# Computed maximum gap near the Fermi level and maximum atomic spin moment for point defects in crystals that contain germanium

For 6 point defects in crystals that contain germanium, the maximum gap near the Fermi level and maximum atomic spin moment given below were calculated with PBE in GPAW. The crystal structures had been relaxed beforehand with PBEsol.

```
crystal    crystal structure                                      defect  max. gap near the Fermi level (eV)  max. spin moment of an atom (μB)
GeSnO4               P-42_1m                Ge vacancy, cell of 23 atoms                                 1.4                              0.39
SiGeSn2O8               Cmm2  Sn vacancy (site 1 of 2), cell of 23 atoms                                 1.2                              0.39
GeSn3O8                 Immm  Sn vacancy (site 1 of 2), cell of 23 atoms                                 1.1                              0.37
In2SiGeO7                 Cm                In vacancy, cell of 32 atoms                                 2.1                              0.35
GeO2                  P3_121                   H-doped, cell of 27 atoms                                 2.1                              0.16
SiGeO4                C222_1                  In-doped, cell of 24 atoms                                 4.0                              0.11
```

Crystals with a larger maximum atomic spin moment tend to have a smaller maximum gap near the Fermi level. One departure from this trend concerns the Ge vacancy in GeSnO4 and the Sn vacancy in GeSn3O8. Although the maximum atomic spin moment of the Ge vacancy in GeSnO4 is larger (0.39 μB versus 0.37 μB), its maximum gap near the Fermi level is larger (1.4 eV versus 1.1 eV). Crystals that contain tin, 3 in number, average 1.2 eV in maximum gap near the Fermi level, while the remainder average 2.7 eV.